**Exercise: electron affinity, ionisation energy and minimum direct gap of films that contain aluminium**

The electron affinity, ionisation energy and minimum direct gap of 8 films that contain aluminium are given below. These values come from calculations with HSE06@PBE in GPAW. Before these calculations, all structures had been relaxed with LDA.

| crystal | crystal structure | film | electron affinity (eV) | ionisation energy (eV) | minimum direct gap (eV) |
|---|---|---|---|---|---|
| Al2GaP3(11-20) | P3m1 | 7.7 Å | 4.067 | 6.099 | 2.268 |
| Al3As2P(100) | I-4m2 | 3.9 Å | 3.462 | 6.164 | 2.948 |
| AlGa3O6(100) | – | 12 Å, Al at the surface | 3.457 | 8.017 | 4.561 |
| Al2Ga3P5(010) | Cm | 3.8 Å | 3.451 | 6.228 | 2.960 |
| AlIn3As4(010) | Cm | 4.2 Å | 3.369 | 5.561 | 2.349 |
| Al2CO(11-20) | P-6m2 | 8.6 Å | 2.370 | 5.724 | 3.630 |
| Al3InO6(0001) | – | 9 Å, In at the surface | 2.111 | 5.635 | 3.525 |
| LuAl3O6(0001) | – | 9 Å, Lu at the surface | 1.215 | 3.345 | 2.148 |

The highest ionisation energy in the table belongs to AlGa3O6(100), at 8.017 eV. The lowest belongs to LuAl3O6(0001), at 3.345 eV. Next we compare the ionisation energy with the electron affinity. Crystals with a higher ionisation energy mostly have a larger electron affinity as well. An example against the trend is AlGa3O6(100) compared with Al2GaP3(11-20). With 8.017 eV against 6.099 eV, AlGa3O6(100) has the higher ionisation energy. Its electron affinity, however, is smaller: 3.457 eV against 4.067 eV. Consider only the 3 crystals that contain gallium. Their mean ionisation energy comes to 6.781 eV. The remaining crystals give a mean of 5.286 eV.